### Crystals that contain zinc: band gap and formation energy

Each of the 6 crystals that contain zinc below appears with its band gap and formation energy, computed with PBE in SIESTA 5.4.2.

```
crystal	band gap (eV)	formation energy (eV/atom)
Zn2Be (Amm2)	0.00	0.18
MnZn (CsCl type)	0.00	0.00
Ba2YZn4O8 (Cmmm)	0.00	-2.03
ZnGeN2 (R-3m)	0.58	0.07
ZnAl4CdO8 (C2/m)	2.42	-2.34
ZnAl2O4 (spinel)	3.92	-2.65
```

Crystals with a larger band gap mostly have a lower formation energy. Compared with Ba2YZn4O8, ZnGeN2 has the larger band gap (0.58 eV against 0.00 eV), but its formation energy, 0.07 eV/atom, is higher than the -2.03 eV/atom of Ba2YZn4O8. Averaged over the 3 crystals that contain oxygen, the formation energy is -2.34 eV/atom, compared with 0.08 eV/atom for the rest.